The following table gives volume per atom, band gap and density for 12 crystals that contain oxygen, as calculated by the unnamed code at the HSE06 level. Mean atomic masses are obtained from the formulas and are independent of the calculations.

| crystal | structure | volume per atom (Å³) | mean atomic mass (u) | band gap (eV) | density (g/cm³) |
|---|---|---|---|---|---|
| CaO | zinc blende | 17.71 | 28.0 | 4.7 | 2.63 |
| SiO2 | P3_121 | 12.62 | 20.0 | 7.8 | 2.63 |
| MgO | wurtzite | 11.79 | 20.2 | 5.2 | 2.84 |
| MgO | P6_3/mmc | 11.00 | 20.2 | 5.0 | 3.04 |
| MgO | rock salt | 9.27 | 20.2 | 6.6 | 3.61 |
| Al2O3 | R3m | 9.00 | 20.4 | 6.1 | 3.76 |
| Sr2SeO | P4/mmm | 24.97 | 67.6 | 3.1 | 4.49 |
| SrO | rock salt | 17.11 | 51.8 | 4.8 | 5.03 |
| Ba2SeO | P4/mmm | 30.19 | 92.4 | 2.5 | 5.08 |
| BaZrO3 | cubic perovskite | 14.73 | 55.3 | 4.7 | 6.24 |
| CuO | C2/c | 10.13 | 39.8 | 0.0 | 6.52 |
| Gd2O3 | P-3m1 | 14.19 | 72.5 | 5.2 | 8.48 |

The largest value of volume per atom belongs to Ba2SeO (30.19 Å³), the smallest to Al2O3 (9.00 Å³). Volume per atom and mean atomic mass tend to rise together across the table. The tendency does not hold for SiO2 compared with Al2O3. Although SiO2 has the larger volume per atom (12.62 Å³, against 9.00 Å³ for Al2O3), its mean atomic mass of 20.0 u is lower than the 20.4 u of Al2O3. Mean volume per atom: 10.69 Å³ for the 3 crystals that contain magnesium, 16.74 Å³ for the rest.